Computed band gaps for a set of crystals that contain molybdenum

The band gaps in this table belong to 8 crystals that contain molybdenum and result from calculations with PBE0@PBE in GPAW. All calculations use geometries relaxed beforehand with rev-vdW-DF2. Unlike the other columns, the mean atomic mass comes from the chemical formula, not from a calculation.

| crystal | structure | band gap (eV) | mean atomic mass (u) |
|---|---|---|---|
| WMoTe4 | Pmma | 1.778 | 132 |
| Mo2Te3Se | P-6m2 | 1.396 | 109 |
| W3MoTeSe7 | P3m1 | 1.846 | 111 |
| MoTeSe | P-3m1 | 1.534 | 101 |
| WMo3Te8 | Pmm2 | 1.795 | 124 |
| Mo2TeSe2S | P3m1 | 1.772 | 85 |
| WMoTe4 | Cm | 1.858 | 132 |
| Mo2SeS3 | P3m1 | 1.936 | 61 |

The band gap ranges from 1.396 eV for Mo2Te3Se up to 1.936 eV for Mo2SeS3. If you sort by band gap, the mean atomic masses come out with no clear pattern. Split the table into the 4 crystals that contain tungsten and the rest. The mean band gap is 1.819 eV in the first group and 1.659 eV in the second.